# Films with (11-20) faces that contain carbon and their computed band gap, ionisation energy and electron affinity

We calculated band gap, ionisation energy and electron affinity for 6 films with (11-20) faces that contain carbon. The method was PBE, and the program was Quantum ESPRESSO 7.5. Before these calculations, the structures had been relaxed with PBEsol.

```
crystal        crystal structure              film  band gap (eV)  ionisation energy (eV)  electron affinity (eV)
Al2TeC(11-20)                R3m             5.4 Å           0.15                     4.3                     4.2
SiGe2C(11-20)               P3m1             7.1 Å           0.16                     4.4                     4.2
Si3C(11-20)                 P3m1             6.8 Å           0.18                     4.7                     4.5
Y2SeC(11-20)                R-3m             7.4 Å           0.78                     3.3                     2.5
HfSiC2(11-20)                R3m             6.6 Å           0.87                     3.8                     2.9
SiC(11-20)              wurtzite  10.8 Å, H-capped           2.79                     5.1                     2.3
```

Of all entries, SiC(11-20) has the highest ionisation energy (5.1 eV). Y2SeC(11-20) has the lowest (3.3 eV). The ionisation energy and the band gap show no clear relation in this table.